Mean nearest-neighbour distance, formation energy, density and band gap across a set of crystals that contain scandium

The table below lists the mean nearest-neighbour distance, formation energy, density and band gap of 9 crystals that contain scandium, which I calculated with PBEsol in the unnamed plane-wave code.

| crystal | structure | mean nearest-neighbour distance (Å) | formation energy (eV/atom) | density (g/cm³) | band gap (eV) |
|---|---|---|---|---|---|
| ScZrAg3Hg3 | Pm | 2.90 | -0.23 | 11.473 | 0.00 |
| Y2Sc2GaIn2N7 | Imm2 | 2.25 | -1.01 | 6.411 | 1.21 |
| SrSc2HfO6 | Pmc2_1 | 2.09 | -3.43 | 6.269 | 3.82 |
| ScInTe2 | R-3m | 3.01 | -0.84 | 5.941 | 0.00 |
| Sc4GaN5 | R-3m | 2.20 | -1.67 | 4.919 | 0.28 |
| Sc5GaN6 | P-3m1 | 2.21 | -1.74 | 4.830 | 0.19 |
| Sc2AlGaO6 | Cm | 1.92 | -2.97 | 4.306 | 2.87 |
| ScTiSi | P4/nmm | 2.70 | -0.74 | 3.802 | 0.00 |
| Sc3B5P8 | Pm | 2.05 | -0.45 | 3.166 | 0.00 |

The formation energy and the band gap tended to move in opposite directions: where the formation energy was higher, the band gap was mostly smaller. This did not hold for Y2Sc2GaIn2N7 compared with Sc5GaN6. With a higher formation energy of -1.01 eV/atom against -1.74 eV/atom, Y2Sc2GaIn2N7 still had a larger band gap, 1.21 eV against 0.19 eV.

Measured band gaps are usually larger than those calculated with PBEsol.